**Computed formation energy and maximum zone-centre phonon frequency without LO shift across a set of crystals that contain oxygen**

Using MACE, the formation energy and maximum zone-centre phonon frequency without LO shift of the 15 crystals that contain oxygen collected in this table were computed with MACE-MPA-0.

```
crystal	formation energy (eV/atom)	max. phonon at Γ, no LO shift (cm⁻¹)
YScTa2O8 (P2)	-3.3863	791
LaLuMgO4 (I4mm)	-3.2481	762
Sr2TiTaO6 (I4/m)	-3.2000	725
BaSrHfNbO6 (Pmmm)	-3.1941	669
HfTiTaO6 (Imm2)	-3.1152	648
Sr2CaTa3O9 (Cmmm)	-2.9827	635
SrZr2PbO6 (Fm-3m)	-2.9479	805
SrZrTi2O6 (P4/mmm)	-2.9283	764
Mg3Al2SnO8 (Cm)	-2.7233	674
HfGeO4 (P-4m2)	-2.5264	708
TaGaO4 (I4_1/amd)	-2.5049	904
Ba2LaInCu2O7 (Pmm2)	-2.0945	503
Hf4CO3 (Pmmm)	-2.0702	523
TaSn2BiO6 (R-3)	-1.8799	700
MgSn2PbO6 (P4/mmm)	-1.5730	816
```

The lowest maximum zone-centre phonon frequency without LO shift is found for Ba2LaInCu2O7 (503 cm⁻¹), the highest maximum zone-centre phonon frequency without LO shift for TaGaO4 (904 cm⁻¹). For these entries, knowing the maximum zone-centre phonon frequency without LO shift does not allow the formation energy to be judged in any clear way. Despite nearly equal maximum zone-centre phonon frequency without LO shift (805 cm⁻¹ for SrZr2PbO6, 816 cm⁻¹ for MgSn2PbO6), these two crystals differ clearly in formation energy (-2.9479 eV/atom and -1.5730 eV/atom).